Films with (11-20) faces: minimum direct gap and ionisation energy

Below are the minimum direct gap and ionisation energy of 11 films with (11-20) faces. All values were calculated with HSE06@PBE in GPAW 26.7.0. The crystal structures had been relaxed with PBEsol before these calculations.

```
crystal         crystal structure    film  minimum direct gap (eV)  ionisation energy (eV)
InF3(11-20)                  R-3c  13.5 Å                      5.2                  11.460
In2AsP(11-20)                 R3m   6.3 Å                      1.4                   5.370
CsBiF6(11-20)                 R-3  12.0 Å                      5.4                  11.447
K2BrCl(11-20)                R-3m   6.8 Å                      5.0                   6.423
Cs2SnF6(11-20)              P-3m1   9.4 Å                      7.6                   9.900
KBiS2(11-20)                 R-3m  10.2 Å                      1.8                   4.788
ZnTe(11-20)              wurtzite  12.8 Å                      2.7                   5.683
Cd2TeSe(11-20)               P3m1   6.7 Å                      2.4                   6.063
MgSiN2(11-20)                 R3m   7.7 Å                      2.8                   5.705
La2SeO2(11-20)              P-3m1   6.1 Å                      3.2                   4.545
KMgAs(11-20)               P6_3mc   8.9 Å                      1.3                   3.085
```

As a tendency, the minimum direct gap increases with the ionisation energy, so crystals with a higher ionisation energy mostly show a larger minimum direct gap. Compared with La2SeO2(11-20), Cd2TeSe(11-20) has a higher ionisation energy (6.063 eV against 4.545 eV) but a smaller minimum direct gap (2.4 eV against 3.2 eV), which runs against the trend.